Below you will find 8 crystals that contain barium, each with its degree of spin polarisation near the Fermi level, density of states near the Fermi level and maximum atomic spin moment. These numbers were calculated, not measured: the method is LDA, and the program is SIESTA. The crystal structures themselves come from an earlier relaxation with PBE, a separate method.

| crystal | degree of spin polarisation (%) | DOS within 0.2 eV of the Fermi level (states/eV per atom) | max. spin moment of an atom (μB) |
|---|---|---|---|
| BaYFeCuO5 (P4mm) | 7.26 | 0.2 | 3.6 |
| Ba2CoMoO6 (Fm-3m) | 99.81 | 0.5 | 2.6 |
| Ba2VSbO6 (P4/mmm) | 71.59 | 0.3 | 1.2 |
| BaSrRu2O6 (P4/mmm) | 10.65 | 0.7 | 1.0 |
| BaVS3 (P6_3/mmc) | 80.82 | 0.7 | 0.8 |
| BaLiTiH6 (F-43m) | 99.94 | 0.7 | 0.8 |
| Ba2CaOsO6 (Fm-3m) | 31.98 | 0.6 | 0.6 |
| BaCo2As2 (I4/mmm) | 15.88 | 0.9 | 0.4 |

- There is a tendency here: a higher density of states near the Fermi level usually goes along with a smaller maximum atomic spin moment.
- The trend is not followed by BaSrRu2O6 and Ba2CaOsO6. The density of states near the Fermi level of BaSrRu2O6 is higher (0.7 states/eV per atom, against 0.6 states/eV per atom for Ba2CaOsO6), while the maximum atomic spin moment of BaSrRu2O6, at 1.0 μB, is larger than the 0.6 μB of Ba2CaOsO6.
- Of all the crystals in the table, BaCo2As2 has the highest density of states near the Fermi level, 0.9 states/eV per atom, and BaYFeCuO5 has the lowest, 0.2 states/eV per atom.
- We can split the table into two groups: 5 crystals that contain oxygen, with a mean density of states near the Fermi level of 0.5 states/eV per atom, and the rest, with a mean of 0.8 states/eV per atom.